### Sheets that contain tungsten: calculated electron affinity and ionisation energy

Collected here are the electron affinity and ionisation energy of 6 sheets that contain tungsten. None of the values is taken from experiment, since each was obtained in an r2SCAN calculation with GPAW. The geometries entering the calculations had been obtained earlier by relaxation with PBE.

```
crystal,electron affinity (eV),ionisation energy (eV)
WTe2,3.657,4.825
WTeSe,3.683,4.981
WS2,3.998,5.935
WMo3Se8,5.293,5.321
WO2,5.180,6.669
WMoTe4,3.800,4.929
```

Crystals with a larger electron affinity tend to have a higher ionisation energy as well, although the trend is not strict. Not all crystals follow the trend, as WMo3Se8 and WS2 show. The electron affinity is larger for WMo3Se8 (5.293 eV versus 3.998 eV), but the ionisation energy of WMo3Se8, 5.321 eV, is lower than that of WS2, 5.935 eV.